Calculated band gap, mean nearest-neighbour distance and ionisation energy for films that contain selenium

For 12 films that contain selenium, we calculated the band gap, mean nearest-neighbour distance and ionisation energy with PBE in the unnamed plane-wave code, and the results are collected below.

```
crystal               crystal structure                    film  band gap (eV)  mean nearest-neighbour distance (Å)  ionisation energy (eV)
Pb7SeS6(110)                       C2/m                   8.3 Å           1.22                                 2.74                   4.744
Zn3Cd3TeSe3S2(10-10)               P31m                   6.3 Å           1.96                                 2.42                   5.781
Zn3CdSe2S2(11-20)                  P3m1                   6.0 Å           2.06                                 2.38                   5.926
BiSeCl(010)                        Pnma                   6.2 Å           1.51                                 2.67                   5.769
CdHgTeSe(11-20)                    P3m1                   4.6 Å           1.72                                 2.65                   5.532
Pb5Se3S2(110)                      C2/m                  16.4 Å           0.94                                 2.87                   4.684
InCuSe2(110)                      I-42d                   8.3 Å           0.59                                 2.44                   4.997
ZnCdSe2(11-20)                      R3m                  12.6 Å           1.31                                 2.50                   5.683
Mg2TeSe(10-10)                        –  7 Å, Se at the surface           1.58                                 2.83                   5.615
Cd5Te4Se(010)                       R3m                   6.9 Å           1.43                                 2.76                   5.356
PbSe(001)                     rock salt                  12.5 Å           1.04                                 2.89                   4.529
Sb4Te3Se3(110)                     C2/m                   7.0 Å           0.87                                 2.71                   5.003
```

PbSe(001) has the largest mean nearest-neighbour distance in the table, at 2.89 Å, while Zn3CdSe2S2(11-20) has the smallest mean nearest-neighbour distance, at 2.38 Å. There is a general tendency here: where the ionisation energy is higher, the mean nearest-neighbour distance is usually smaller. Comparing Mg2TeSe(10-10) and InCuSe2(110) shows an exception. The ionisation energy is higher for Mg2TeSe(10-10) (5.615 eV) than for InCuSe2(110) (4.997 eV). The mean nearest-neighbour distance, however, is larger for Mg2TeSe(10-10) (2.83 Å) than for InCuSe2(110) (2.44 Å).